The following table collects effective hole mass and band gap for 11 crystals of four elements. These are calculated values, obtained with LDA (VWN) using FLEUR. Before these calculations, the structures had been relaxed with another method, r2SCAN. The mean atomic mass follows from the formula alone, so it is not among the calculated results.

| crystal | structure | mean atomic mass (u) | hole mass (mₑ) | band gap (eV) |
|---|---|---|---|---|
| KScTi2O6 | Fm-3m | 28 | 1.1 | 1.1 |
| CaHfAl2O6 | P4/mmm | 37 | 0.8 | 2.1 |
| YScGaN3 | Imm2 | 41 | 0.5 | 0.8 |
| Lu2Y3AlO9 | P31m | 53 | 1.0 | 4.3 |
| K2NaRhF6 | Fm-3m | 32 | 5.9 | 1.8 |
| CaTaNO2 | P4/mmm | 53 | 0.3 | 0.3 |
| Al2InAs2P | I-4m2 | 58 | 0.2 | 1.1 |
| Y6ScInN8 | R-3m | 50 | 0.6 | 0.3 |
| LaYMgO4 | I4mm | 45 | 1.4 | 2.7 |
| Na2LaYO4 | C2/m | 42 | 1.5 | 3.8 |
| Rb2AgSbCl6 | Fm-3m | 61 | 0.4 | 1.1 |

- Crystals with a larger effective hole mass tend to have a lower mean atomic mass.
- Lu2Y3AlO9 and YScGaN3 are one example that goes against this tendency. Lu2Y3AlO9 has the larger effective hole mass (1.0 mₑ against 0.5 mₑ), but its mean atomic mass is higher: 53 u against 41 u.
- The effective hole mass ranges from 0.2 mₑ for Al2InAs2P to 5.9 mₑ for K2NaRhF6.